**Elastic constant C33, elastic constant C44, maximum zone-centre phonon frequency without LO shift and Debye temperature across a set of crystals of two elements**

Using UPET 0.3.1 with PET-OMat-S, I calculated the elastic constant C33, elastic constant C44, maximum zone-centre phonon frequency without LO shift and Debye temperature of 12 crystals of two elements, as listed below.

```
crystal            C33 (GPa)  C44 (GPa)  max. phonon at Γ, no LO shift (cm⁻¹)  elastic Debye temperature (K)
Th2Cu (I4/mcm)          83.9      24.76                                   132                            142
Ru5Mo3 (R32)           332.9      92.13                                   261                            298
NbRu (P4/mmm)          284.8      48.41                                   148                            295
GeSe (R3m)              35.3      28.47                                   168                            232
GeO2 (P3_221)           96.2      34.72                                   885                            354
LuCo5 (P6/mmm)         245.1      51.13                                   292                            334
PtRu4 (I4/mmm)         414.3     152.29                                   234                            441
GaP (wurtzite)         174.4      39.50                                   349                            412
Si3Sn (P-4m2)          108.4      52.78                                   446                            397
NaGe2 (CdI2 type)       27.7       7.02                                   238                            205
NiIr3 (P4/mmm)         403.0     206.18                                   243                            409
FeB2 (P6/mmm)          168.3      66.14                                   826                            711
```

- The lowest Debye temperature belonged to Th2Cu (142 K) and the highest Debye temperature to FeB2 (711 K).
- Crystals with a higher Debye temperature mostly had a higher elastic constant C44 as well.
- This did not hold for GaP compared with Ru5Mo3. With a higher Debye temperature of 412 K against 298 K, GaP still had a lower elastic constant C44, 39.50 GPa against 92.13 GPa.
- The comparison of FeB2 with NiIr3 was one more case that did not follow the trend. The Debye temperature was higher for FeB2, at 711 K compared with 409 K for NiIr3, yet the elastic constant C44 of FeB2 was lower, at 66.14 GPa compared with 206.18 GPa.
- Similar Debye temperature did not mean similar elastic constant C44 here: GaP and NiIr3 had 412 K and 409 K, but 39.50 GPa and 206.18 GPa.